Platinum-doped crystals: maximum gap near the Fermi level and change in volume per atom

For this exercise we computed the maximum gap near the Fermi level and change in volume per atom of 8 platinum-doped crystals with r2SCAN, using VASP, and collected the results in the following table.

```
crystal,crystal structure,defect,max. gap near the Fermi level (eV),change in volume (%)
SrTiO3,cubic perovskite,"Pt-doped, cell of 40 atoms",2.2,0.389
TiO2,I4_1/amd,"Pt-doped, cell of 30 atoms",2.1,0.882
Na2SO4,Fddd,"Pt-doped, cell of 28 atoms",1.7,1.016
MgO,rock salt,"Pt-doped, cell of 54 atoms",1.7,1.601
RhBO3,R-3c,"Pt-doped, cell of 40 atoms",1.1,1.274
RbLiSe,P4/nmm,"Pt-doped, cell of 24 atoms",0.8,-0.034
Zr3Ni3Sb4,I-43d,"Pt-doped, cell of 40 atoms",0.5,1.145
VAg3Te4,P-43m,"Pt-doped, cell of 32 atoms",0.4,-1.673
```

If you compare the maximum gap near the Fermi level with the change in volume per atom, you will not find a consistent pattern in this table. If we split the table into the 5 crystals that contain oxygen and the remaining ones, the mean maximum gap near the Fermi level is 1.8 eV for the first group and 0.6 eV for the second. Of all the crystals here, Pt-doped SrTiO3 has the largest maximum gap near the Fermi level (2.2 eV), while Pt-doped VAg3Te4 has the smallest (0.4 eV).